Here we turn to 8 point defects in crystals that contain aluminium. Their outward shift of the neighbours, maximum shift of a host atom and maximum gap near the Fermi level, as calculated with PBEsol in Quantum ESPRESSO, are listed in the table that follows.

```json
[
  {"crystal": "Sc3Al2N5", "crystal structure": "C2/m", "defect": "N vacancy (next to 1 Al and 5 Sc), cell of 29 atoms", "mean outward shift of neighbours (Å)": 0.06, "max. shift of a host atom (Å)": 0.084, "max. gap near the Fermi level (eV)": 0.3},
  {"crystal": "AlGaIn2O6", "crystal structure": "P-6m2", "defect": "O vacancy (next to 3 Al), cell of 29 atoms", "mean outward shift of neighbours (Å)": 0.03, "max. shift of a host atom (Å)": 0.036, "max. gap near the Fermi level (eV)": 0.8},
  {"crystal": "Al3Ga2P5", "crystal structure": "Cm", "defect": "P vacancy (site 1 of 5), cell of 29 atoms", "mean outward shift of neighbours (Å)": -0.23, "max. shift of a host atom (Å)": 0.276, "max. gap near the Fermi level (eV)": 0.8},
  {"crystal": "Al2GaInN4", "crystal structure": "Pm", "defect": "Al-on-In antisite, cell of 32 atoms", "mean outward shift of neighbours (Å)": -0.19, "max. shift of a host atom (Å)": 0.205, "max. gap near the Fermi level (eV)": 2.1},
  {"crystal": "ScAlCdO4", "crystal structure": "R3m", "defect": "Cd vacancy, cell of 27 atoms", "mean outward shift of neighbours (Å)": 0.05, "max. shift of a host atom (Å)": 0.181, "max. gap near the Fermi level (eV)": 2.4},
  {"crystal": "Al2O3", "crystal structure": "R-3", "defect": "O vacancy, cell of 39 atoms", "mean outward shift of neighbours (Å)": -0.03, "max. shift of a host atom (Å)": 0.160, "max. gap near the Fermi level (eV)": 3.8},
  {"crystal": "LiAlO2", "crystal structure": "P4_12_12", "defect": "Al vacancy, cell of 31 atoms", "mean outward shift of neighbours (Å)": 0.18, "max. shift of a host atom (Å)": 0.312, "max. gap near the Fermi level (eV)": 4.2},
  {"crystal": "LaYAl2O6", "crystal structure": "Imm2", "defect": "Al-on-Y antisite, cell of 40 atoms", "mean outward shift of neighbours (Å)": -0.28, "max. shift of a host atom (Å)": 0.524, "max. gap near the Fermi level (eV)": 4.3}
]
```

- The maximum gap near the Fermi level ranges from 0.3 eV for the N vacancy in Sc3Al2N5 up to 4.3 eV for the Al-on-Y antisite in LaYAl2O6.
- On the whole, crystals with a larger maximum gap near the Fermi level also tend to have a larger maximum shift of a host atom, although the trend is not without exceptions.
- Looking closely, the O vacancy in Al2O3 and the P vacancy in Al3Ga2P5 do not fit the pattern. The maximum gap near the Fermi level is 3.8 eV for the O vacancy in Al2O3 and 0.8 eV for the P vacancy in Al3Ga2P5, while the maximum shift of a host atom is 0.160 Å for the O vacancy in Al2O3 and 0.276 Å for the P vacancy in Al3Ga2P5, so the maximum shift of a host atom of the O vacancy in Al2O3 is smaller.